rVV10 calculations in the unnamed code supply the distance to the site's neighbours and gap between filled and empty levels for the 8 cobalt-doped crystals of this table.

| crystal | crystal structure | defect | mean distance to neighbours (Å) | gap between filled and empty levels (eV) |
|---|---|---|---|---|
| NiO2 | CdI2 type | Co-doped, cell of 54 atoms | 1.889 | 0.248 |
| CrCl3 | R-3 | Co-doped, cell of 32 atoms | 2.286 | 1.239 |
| Sb2S3 | Pnma | Co-doped, cell of 40 atoms | 2.294 | 0.619 |
| SnS2 | CdI2 type | Co-doped, cell of 27 atoms | 2.335 | 0.000 |
| GaSe | P-6m2 | Co-doped, cell of 32 atoms | 2.378 | 0.053 |
| GeSe | Pnma | Co-doped, cell of 32 atoms | 2.382 | 0.168 |
| HfS2 | CdI2 type | Co-doped, cell of 27 atoms | 2.392 | 0.000 |
| SnSe2 | CdI2 type | Co-doped, cell of 27 atoms | 2.465 | 0.000 |

The gap between filled and empty levels mostly falls as the distance to the site's neighbours rises across the table. Compared with Co-doped SnS2, Co-doped GeSe has the larger distance to the site's neighbours (2.382 Å against 2.335 Å) and still the larger gap between filled and empty levels (0.168 eV against 0.000 eV). A near match in distance to the site's neighbours (2.286 Å for Co-doped CrCl3, 2.294 Å for Co-doped Sb2S3) comes with a clear gap in gap between filled and empty levels (1.239 eV against 0.619 eV).